# Table of formation energy, lattice parameter c, lattice parameter b and density of states near the Fermi level for crystals of space group P2 that contain silicon

The data set covers 11 crystals of space group P2 that contain silicon. Their formation energy, lattice parameter c, lattice parameter b and density of states near the Fermi level are computed values, from PBEsol calculations run in GPAW.

| crystal | formation energy (eV/atom) | c (Å) | b (Å) | DOS within 0.2 eV of the Fermi level (states/eV per atom) |
|---|---|---|---|---|
| TiTaVSi6 | −0.6031 | 4.6774 | 6.4795 | 0.30 |
| HfTaNbSi6 | −0.6199 | 4.8095 | 6.6487 | 0.22 |
| ZrVMoSi6 | −0.5597 | 4.7235 | 6.5045 | 0.37 |
| ZrHfMoSi6 | −0.5925 | 4.8540 | 6.6696 | 0.25 |
| HfTaVSi6 | −0.5586 | 4.7641 | 6.5658 | 0.27 |
| HfTaMoSi6 | −0.5676 | 4.7811 | 6.5746 | 0.29 |
| HfTiTaSi6 | −0.6087 | 4.7918 | 6.6480 | 0.28 |
| Si4GeSn3 | 0.1246 | 5.8628 | 5.9002 | 0.04 |
| ZrTiMoSi6 | −0.6143 | 4.7586 | 6.5813 | 0.27 |
| TiNbMoSi6 | −0.6362 | 4.7014 | 6.4996 | 0.34 |
| TaNbMoSi6 | −0.5912 | 4.7331 | 6.5332 | 0.32 |

Sorting the table by lattice parameter c shows that the density of states near the Fermi level is mostly lower where the lattice parameter c is larger, though not in every case. The trend does not hold for ZrVMoSi6 and TiTaVSi6. Although ZrVMoSi6 has the larger lattice parameter c of the two (4.7235 Å versus 4.6774 Å), its density of states near the Fermi level of 0.37 states/eV per atom is higher than that of TiTaVSi6 (0.30 states/eV per atom). The same holds for HfTaMoSi6 compared with ZrTiMoSi6: although the lattice parameter c of HfTaMoSi6 (4.7811 Å) is larger than that of ZrTiMoSi6 (4.7586 Å), the density of states near the Fermi level of HfTaMoSi6 is higher, at 0.29 states/eV per atom against 0.27 states/eV per atom. The values of density of states near the Fermi level span from 0.04 states/eV per atom (Si4GeSn3) up to 0.37 states/eV per atom (ZrVMoSi6). The mean density of states near the Fermi level is 0.31 states/eV per atom for the 6 crystals that contain molybdenum and 0.22 states/eV per atom for those that do not.